# Crystals that contain phosphorus: computed density and volume per atom

Calculations with AM05 in VASP were carried out for 18 crystals that contain phosphorus, and the resulting density and volume per atom are collected in the table. The mean atomic mass in the table is not a result of the calculations but follows directly from the formula.

```
crystal            density (g/cm³)  volume per atom (Å³)  mean atomic mass (u)
B6P (R-3m)                   2.622                  8.67                  13.7
AlB2PN2 (I-4m2)              3.206                  9.29                  17.9
TiPN3 (Amm2)                 3.152                 12.73                  24.2
Al2PN (P3m1)                 2.748                 14.95                  24.7
MgSiP2 (I-42d)               2.284                 20.78                  28.6
Al3AsP2 (P3m1)               2.828                 21.31                  36.3
Al4SbP3 (P-43m)              2.974                 22.51                  40.3
CoNiP2 (P4/mmm)              6.827                 10.92                  44.9
SrSiP (R3)                   3.551                 22.86                  48.9
Zn3P2 (Pn-3m)                4.829                 17.75                  51.6
NbMnP2 (P-3m1)               6.342                 13.73                  52.4
Al10Sb5As2P3 (Pm)            3.697                 25.19                  56.1
LaMnPO (P4/nmm)              6.149                 16.26                  60.2
MoP (WC type)                7.507                 14.04                  63.5
TaNbP4 (Cm)                  7.084                 15.54                  66.3
In5As2P3 (R3m)               5.091                 26.64                  81.7
TaNb2WP4 (Amm2)              9.252                 15.13                  84.3
CdHgPCl (P3m1)               5.573                 28.27                  94.9
```

In terms of density, TaNb2WP4 comes out on top with 9.252 g/cm³, and MgSiP2 at the bottom with 2.284 g/cm³. Density and mean atomic mass follow each other loosely: the crystals with a higher density are mostly those with a higher mean atomic mass. An exception is found for CoNiP2 and Al10Sb5As2P3: CoNiP2 has the higher density of the two (6.827 g/cm³ against 3.697 g/cm³), yet its mean atomic mass is lower (44.9 u against 56.1 u). The lower density of Al10Sb5As2P3 compared with CoNiP2 is due to the larger volume per atom (25.19 Å³, against 10.92 Å³). This outweighs the heavier atoms of Al10Sb5As2P3, because density is mean atomic mass over volume per atom. This is also observed for MoP and CdHgPCl. Here, MoP is found to have the higher density of the two (7.507 g/cm³, against 5.573 g/cm³ for CdHgPCl), but a mean atomic mass of 63.5 u, which is lower than the 94.9 u of CdHgPCl. Although the atoms of CdHgPCl are heavier than those of MoP, CdHgPCl has the lower density. The reason is the volume per atom, which is 28.27 Å³ for CdHgPCl and 14.04 Å³ for MoP, and density is mean atomic mass divided by that volume.